Below, 9 crystals of two elements are listed together with their refractive index, maximum zone-centre phonon frequency without LO shift and mean nearest-neighbour distance. All values were obtained from calculations with r2SCAN+D3(BJ) in the unnamed plane-wave code.

| crystal | long-wavelength refractive index | max. phonon at Γ, no LO shift (cm⁻¹) | mean nearest-neighbour distance (Å) |
|---|---|---|---|
| La2Se3 (P-3m1) | 2.668 | 177.86 | 2.9885 |
| La2S3 (P-3m1) | 2.509 | 269.55 | 2.8703 |
| TiO2 (I4_1/amd) | 2.451 | 636.52 | 1.9287 |
| ZnS (P6_3mc) | 2.327 | 346.86 | 2.3212 |
| ZrO2 (P4_2/nmc) | 2.255 | 656.21 | 2.0734 |
| La2O3 (P-3m1) | 2.113 | 445.38 | 2.4319 |
| AlN (wurtzite) | 2.046 | 747.47 | 1.8821 |
| GeO2 (rutile) | 1.996 | 864.24 | 1.8745 |
| MgO (rock salt) | 1.728 | 413.34 | 2.0919 |

As a rule, crystals whose maximum zone-centre phonon frequency without LO shift is higher have a lower refractive index. The tendency is not followed by ZrO2 and MgO. Although the maximum zone-centre phonon frequency without LO shift of ZrO2 is higher (656.21 cm⁻¹ against 413.34 cm⁻¹), its refractive index is higher than that of MgO (2.255 against 1.728).